**Formation energy, Young's modulus and elastic constant C13 for crystals of two elements**

For 12 crystals of two elements, the formation energy, Young's modulus and elastic constant C13 were calculated with PBEsol in GPAW. The values are given below.

\begin{tabular}{lrrrr}
\hline
crystal & structure & formation energy (eV/atom) & Young's modulus (GPa) & C13 (GPa) \\
\hline
Li5Al4 & P-3m1 & -0.18 & 92.3 & 3.2 \\
Sc2Se3 & P-3m1 & -1.66 & 28.2 & 7.1 \\
AlSb & wurtzite & -0.12 & 72.4 & 27.1 \\
SrSi2 & CdI2 type & -0.41 & 87.8 & 34.0 \\
CuCl & wurtzite & -0.42 & 30.0 & 53.6 \\
Si2Ge & I4\_1/amd & 0.02 & 143.2 & 59.7 \\
AuSn & NiAs type & -0.22 & 66.0 & 66.6 \\
NiSb & NiAs type & -0.32 & 148.7 & 91.1 \\
ZrSe & NiAs type & -1.43 & 203.8 & 94.7 \\
Ti3Pd5 & P4/mmm & -0.63 & 124.3 & 138.4 \\
NiPt & P4/mmm & -0.08 & 274.9 & 204.2 \\
OsB2 & P6\_3/mmc & -0.24 & 496.0 & 239.5 \\
\hline
\end{tabular}

- The Young's modulus ranges from 28.2 GPa for Sc2Se3 to 496.0 GPa for OsB2.
- A tendency is seen for the Young's modulus to be higher in crystals whose elastic constant C13 is higher.
- Against the tendency, the Young's modulus of CuCl is lower than that of Li5Al4 (30.0 GPa against 92.3 GPa), although CuCl has the higher elastic constant C13 (53.6 GPa against 3.2 GPa).